The table lists the effective hole mass and elastic constant C44 of 7 crystals of two elements, all calculated with r2SCAN+rVV10 in the unnamed plane-wave code.

```
crystal,structure,hole mass (mₑ),C44 (GPa)
Te2C,Pa-3,0.7,3.72
CS2,Pa-3,1.6,4.38
Se2C,Pa-3,1.2,4.49
InTe,P6_3/mmc,0.2,8.43
InSe,P6_3/mmc,0.2,8.97
WS2,P6_3/mmc,0.7,16.02
PbS,rock salt,0.1,20.05
```

The elastic constant C44 ranges from 3.72 GPa for Te2C to 20.05 GPa for PbS. The table shows a tendency for the effective hole mass to decrease as the elastic constant C44 increases. WS2 and InTe run against this trend: WS2 has the higher elastic constant C44 (16.02 GPa against 8.43 GPa), yet its effective hole mass is larger, 0.7 mₑ against 0.2 mₑ. Of the crystals in the table, 3 contain carbon. Their mean elastic constant C44 is 4.20 GPa, against 13.37 GPa for the remainder.